Longitudinal speed of sound and density of states near the Fermi level for a set of crystals that contain oxygen

Here we look at 12 crystals that contain oxygen. Their longitudinal speed of sound and density of states near the Fermi level were calculated in SIESTA 5.4.2 with LDA, and the table below shows the results.

| crystal | structure | longitudinal speed of sound (km/s) | DOS within 0.2 eV of the Fermi level (states/eV per atom) |
|---|---|---|---|
| CdCoO2 | P-4m2 | 4.7 | 0.641 |
| ZnCdSn2O4 | P4/mmm | 5.1 | 0.163 |
| SrAgO2 | P4/mmm | 5.5 | 0.158 |
| ZnCdO2 | P4/mmm | 5.9 | 0.109 |
| BaWO3 | cubic perovskite | 6.3 | 0.318 |
| CuO | rock salt | 6.5 | 0.677 |
| Sr2TiIrO6 | P4/mmm | 7.0 | 0.359 |
| BaNbO3 | cubic perovskite | 7.1 | 0.232 |
| BaMoO3 | cubic perovskite | 7.1 | 0.358 |
| SrNbO3 | cubic perovskite | 7.5 | 0.227 |
| CaNbO3 | cubic perovskite | 7.9 | 0.226 |
| Sr2TiNbO6 | P4/mmm | 7.9 | 0.180 |

The series CaNbO3 7.9 km/s, SrNbO3 7.5 km/s, BaNbO3 7.1 km/s shows what happens when one element moves down its group: the longitudinal speed of sound falls with every step. For this set of crystals, the density of states near the Fermi level neither rises nor falls in any recognisable way with the longitudinal speed of sound. A mean longitudinal speed of sound of 5.2 km/s is found for the 3 crystals that contain cadmium, against 7.0 km/s for all the others.

These results do not establish that every crystal listed can be made, and some of them exist only on paper.